## Calculated density and volume per atom for crystals of space group P4/nmm that contain arsenic

Calculated density and volume per atom for 13 crystals of space group P4/nmm that contain arsenic (MACE-MPA-0, MACE). The mean atomic mass is not a calculated result but follows from the formula.

```
crystal    mean atomic mass (u)  density (g/cm³)  volume per atom (Å³)
Lu2BiAs                     158              8.8                  29.8
SrPt2As2                    126             10.2                  20.5
EuAgPdAs2                   103              8.1                  21.1
NdRh2As2                    100              9.0                  18.5
ErCuAs2                      95              8.5                  18.5
LaZn2InAs                    92              6.8                  22.5
NiRhAs                       79              9.8                  13.4
YCuAs2                       76              6.6                  19.0
SrNi2As2                     71              6.7                  17.6
Cu2As                        67              7.7                  14.5
Fe2As                        62              8.0                  13.0
NaFeAs                       51              5.1                  16.7
LiMnAs                       46              5.1                  14.9
```

Lu2BiAs has the largest volume per atom, at 29.8 Å³. Fe2As has the smallest, at 13.0 Å³. The mean atomic mass broadly follows the volume per atom: a larger volume per atom usually comes with a higher mean atomic mass.

Against the trend, NaFeAs has a mean atomic mass of 51 u, lower than the 79 u of NiRhAs, even though its volume per atom of 16.7 Å³ is larger than the 13.4 Å³ of NiRhAs. LaZn2InAs and SrPt2As2 also go against the trend. LaZn2InAs has the larger volume per atom (22.5 Å³ against 20.5 Å³), yet its mean atomic mass is lower (92 u against 126 u).